We calculated the band gap, mean nearest-neighbour distance and density of 11 crystals of space group P2_1/m that contain nitrogen with PBEsol in the unnamed plane-wave code. The table collects the results. The column of mean atomic mass comes from the formula, not from the calculations.

| crystal | band gap (eV) | mean nearest-neighbour distance (Å) | mean atomic mass (u) | density (g/cm³) |
|---|---|---|---|---|
| HfNbCN | 0.00 | 2.2154 | 74.35 | 10.9 |
| SiSn2N4 | 1.07 | 1.8607 | 45.93 | 5.3 |
| ZrSi2N4 | 1.89 | 1.7820 | 29.06 | 3.9 |
| Nb2Cr2CN | 0.00 | 2.0408 | 52.64 | 7.9 |
| YSc2N3 | 0.00 | 2.2471 | 36.81 | 5.0 |
| Sc2GaInN4 | 1.36 | 2.1940 | 41.31 | 6.2 |
| Si2CN4 | 2.01 | 1.5764 | 17.74 | 3.3 |
| Nb4CN | 0.00 | 2.1586 | 66.27 | 8.1 |
| HfSi2N4 | 2.23 | 1.7795 | 41.53 | 5.6 |
| Sc2InN3 | 1.20 | 2.2225 | 41.13 | 5.9 |
| Ge2SiN4 | 2.85 | 1.7775 | 32.77 | 4.6 |

The crystals with a larger band gap mostly have a smaller mean nearest-neighbour distance. One exception is Sc2InN3, whose band gap (1.20 eV) is larger than that of Nb2Cr2CN (0.00 eV) while its mean nearest-neighbour distance (2.2225 Å) is larger than that of Nb2Cr2CN (2.0408 Å). The 5 crystals that contain silicon have a mean band gap of 2.01 eV, the others one of 0.43 eV.

As is usual for PBEsol, the calculated band gaps are expected to be smaller than measured ones.